Table of net spin moment per atom and mean nearest-neighbour distance for crystals of three elements

Calculated values of net spin moment per atom and mean nearest-neighbour distance are given for 6 crystals of three elements. All calculations were carried out in GPAW at the PBE level.

| crystal | structure | net moment per atom (μB) | mean nearest-neighbour distance (Å) |
|---|---|---|---|
| BaFe2As2 | I4/mmm | 0.00 | 2.5471 |
| Ti6GaPb | Pm-3 | 0.07 | 2.6240 |
| TaVSe5 | I4mm | 0.12 | 2.3772 |
| CoNi3W8 | Pm-3m | 0.20 | 2.4943 |
| MnCoB | Fmmm | 0.75 | 2.1365 |
| NaFeF3 | Cmcm | 0.80 | 2.1416 |

The net spin moments per atom range from 0.00 μB for BaFe2As2 to 0.80 μB for NaFeF3. An inverse relation between net spin moment per atom and mean nearest-neighbour distance is observed: a larger net spin moment per atom mostly goes with a smaller mean nearest-neighbour distance. Compare Ti6GaPb and BaFe2As2: the net spin moment per atom is larger for Ti6GaPb (0.07 μB against 0.00 μB), whereas the mean nearest-neighbour distance of Ti6GaPb is larger (2.6240 Å against 2.5471 Å). This does not follow the tendency.